Calculated Fermi velocity and density of states near the Fermi level of crystals that contain aluminium

This table holds calculated Fermi velocity and density of states near the Fermi level for 17 crystals that contain aluminium. The calculations were done in Elk 10.4.9 at the WC level. The crystal structures had been relaxed with PBEsol before these calculations. One column, the mean atomic mass, comes from the formula rather than from the calculations.

```
crystal,structure,mean atomic mass (u),mean Fermi velocity (×10⁵ m/s),DOS within 0.2 eV of the Fermi level (states/eV per atom)
TiAlCoCu,P4mm,49.33,3.0,0.697
AlNi3,Fm-3m,50.77,3.1,0.712
Li2TiAl,Heusler,22.18,3.4,0.571
TiTaAl2,Pmmm,70.70,4.1,0.629
LiAl,Fd-3m,16.96,5.5,0.175
Al3Co,P4/mmm,34.97,5.8,0.440
AlNi,CsCl type,42.84,7.0,0.412
Li2AlPd,F-43m,36.82,8.6,0.364
AlCu,CsCl type,45.26,8.6,0.319
AlSb,rock salt,74.37,8.8,0.548
Al2SbAs,Pmm2,62.66,10.4,0.327
Al2Cu,P4/mmm,39.17,10.8,0.288
AlCuAg,half-Heusler,66.13,11.5,0.381
LiAl3,Cu3Au type,21.97,12.0,0.313
LiAlAgAu,F-43m,84.69,12.1,0.264
Al3Ag,Cu3Au type,47.20,12.9,0.342
AlAg3,Fm-3m,87.65,13.4,0.265
```

No crystal in the table exceeds the density of states near the Fermi level of AlNi3, which is 0.712 states/eV per atom, and none falls below that of LiAl, which is 0.175 states/eV per atom. Crystals with a higher Fermi velocity mostly have a lower density of states near the Fermi level. Compare AlCuAg with LiAl. The Fermi velocity of AlCuAg is higher (11.5 ×10⁵ m/s against 5.5 ×10⁵ m/s), while its density of states near the Fermi level is higher (0.381 states/eV per atom against 0.175 states/eV per atom), contrary to the tendency. Averaged over the 3 crystals that contain titanium, the density of states near the Fermi level is 0.632 states/eV per atom. The remaining crystals give a mean of 0.368 states/eV per atom.